**The band gaps of crystals of space group I-42d**

The values in the table were not taken from experiment but calculated with PBEsol+D3(BJ) in GPAW: they gave the band gaps of 8 crystals of space group I-42d. The structures used here had first been relaxed with a different method, PBEsol. Unlike the other columns, the mean atomic mass was not calculated but taken from the chemical formula. With PBEsol+D3(BJ), calculated band gaps tend to come out smaller than the measured values.

| crystal | band gap (eV) | mean atomic mass (u) |
|---|---|---|
| CaGeN2 | 2.80 | 35.18 |
| GeSe2 | 1.36 | 76.86 |
| GaCuS2 | 0.84 | 49.35 |
| SnS2 | 1.72 | 60.94 |
| GeS2 | 2.38 | 45.58 |
| LiInTe2 | 1.48 | 94.24 |
| LiInSe2 | 1.63 | 69.93 |
| InCuSe2 | 0.00 | 84.08 |

As a rule, though not without exceptions, the crystals with the higher mean atomic mass were those with the smaller band gap. This did not hold for LiInTe2 and GaCuS2. Although the mean atomic mass was higher for LiInTe2 (94.24 u) than for GaCuS2 (49.35 u), the band gap of LiInTe2 (1.48 eV) was larger than that of GaCuS2 (0.84 eV). Taking only the 3 crystals that contain germanium, we obtained a mean band gap of 2.18 eV, compared with 1.13 eV for all others.